Effective hole mass and minimum direct gap in crystals that contain titanium

For 12 crystals that contain titanium, the effective hole mass and minimum direct gap given below were calculated with r2SCAN, using GPAW.

```
crystal            structure  hole mass (mₑ)  minimum direct gap (eV)
TiSn3Se4S4                Cm            0.79                      0.5
Sr2TiPbO6             P4/mmm            0.53                      1.6
PbTiO3      cubic perovskite            0.45                      1.9
Hf3TiO8                Pm-3m            0.67                      2.0
Rb2TiCu2S4          P4_2/mcm            0.93                      2.1
TiO2                fluorite            0.57                      2.2
TiZnCl6                  R-3            1.25                      2.2
TiO2                    Pbca            1.51                      2.7
Ba3ZrTi2O9              Cmm2            1.24                      2.8
Zr2HfTiO8               Cmm2            2.07                      3.1
KScTi2O6                Amm2            1.60                      3.4
TiSi2GeO8               P3m1            1.87                      5.1
```

A larger minimum direct gap tends to accompany a larger effective hole mass, though not in every case. Although PbTiO3 has a larger minimum direct gap than TiSn3Se4S4 (1.9 eV and 0.5 eV), its effective hole mass of 0.45 mₑ is smaller than the 0.79 mₑ of TiSn3Se4S4. The largest and smallest values of the effective hole mass are those of Zr2HfTiO8 (2.07 mₑ) and PbTiO3 (0.45 mₑ).